# Calculated ionisation energy and electron affinity of sheets that contain molybdenum

Listed here are 12 sheets that contain molybdenum with their ionisation energy and electron affinity, calculated with HSE06 in VASP. The structures used here had been relaxed with PBE+D3(BJ).

```
crystal	form	ionisation energy (eV)	electron affinity (eV)
MoS2	single layer	6.362	3.96
WMo3S8	single layer	6.303	3.90
MoTeS	2 layers	6.272	4.93
Mo2TeS3	2 layers	6.271	4.64
WMoS4	single layer	6.211	3.87
MoSeS	2 layers	6.206	4.43
W3MoS8	single layer	6.169	3.71
MoTe4Br	single layer	5.567	3.95
MoSe2	2 layers	5.471	3.83
MoTeSe	single layer	5.354	3.50
WMoSe4	4 layers	5.273	3.86
WMoTe4	single layer	5.090	3.44
```

MoTeS has the largest electron affinity, at 4.93 eV, and WMoTe4 the smallest, at 3.44 eV. Where the ionisation energy is higher, the electron affinity is usually larger too. For WMo3S8 and MoSeS the order is not as expected. WMo3S8 has a higher ionisation energy (6.303 eV against 6.206 eV) and a smaller electron affinity (3.90 eV against 4.43 eV). The ionisation energy of WMo3S8 (6.303 eV) is close to that of MoTeS (6.272 eV). The electron affinity, however, is 3.90 eV for WMo3S8 and 4.93 eV for MoTeS.